The table reports elastic constant C33, elastic constant C13 and formation energy for 10 crystals of space group P-3m1. These values were not measured but calculated, with SevenNet-l3i5 in SevenNet 0.13.0.

```
crystal    C33 (GPa)  C13 (GPa)  formation energy (eV/atom)
CrMoN2        675.05     179.64                     -0.4446
Li3Bi2PS6      61.03      24.18                     -0.5829
ZnNiSn2       129.85      45.33                     -0.1802
Gd8Se3SO8     167.18      69.84                     -3.0900
CrCoTe2       137.03      64.20                     -0.0815
SrCa2Sb2       32.38      28.58                     -1.0121
Co2RuSi6      228.47     152.46                     -0.4444
AlGaAg2O4     407.34      74.01                     -1.5892
RbAgCl2        47.54      19.85                     -1.1671
Nb4BPTe2      245.34     132.72                     -0.5539
```

No clear relation between formation energy and elastic constant C13 is apparent in this table. The formation energy is highest for CrCoTe2 (-0.0815 eV/atom) and lowest for Gd8Se3SO8 (-3.0900 eV/atom).